### Calculated formation energy, elastic constant C44, elastic constant C33 and maximum zone-centre phonon frequency without LO shift for crystals that contain cadmium

For 7 crystals that contain cadmium, formation energy, elastic constant C44, elastic constant C33 and maximum zone-centre phonon frequency without LO shift were calculated with PBEsol, using VASP 6.6.1. The table gives the results.

```
crystal     structure  formation energy (eV/atom)  C44 (GPa)  C33 (GPa)  max. phonon at Γ, no LO shift (cm⁻¹)
La2CdSiO6         R-3                      -2.858      31.38        264                                 713.4
Zn2Cd2TeS3        R3m                      -0.554      13.49        114                                 325.6
SrCd2SbP         P3m1                      -0.519      21.45         78                                 215.0
MgZnCd3Te5        R3m                      -0.458      12.43         71                                 268.3
ZnCd2Te2Se      I-4m2                      -0.434      23.48         63                                 186.3
Cd3Te2S         I-4m2                      -0.429      19.68         56                                 234.6
Zn2CdTe3       P6_3mc                      -0.369      16.09         93                                 196.9
```

The formation energy ranges from -2.858 eV/atom for La2CdSiO6 to -0.369 eV/atom for Zn2CdTe3. Formation energy and maximum zone-centre phonon frequency without LO shift tend to move in opposite directions. A higher formation energy usually comes with a lower maximum zone-centre phonon frequency without LO shift. Against the trend, MgZnCd3Te5 has a higher formation energy than SrCd2SbP, -0.458 eV/atom against -0.519 eV/atom, and a maximum zone-centre phonon frequency without LO shift that is higher, 268.3 cm⁻¹ against 215.0 cm⁻¹.

Such calculations leave open whether all of these crystals can be made. Some of them exist only on paper.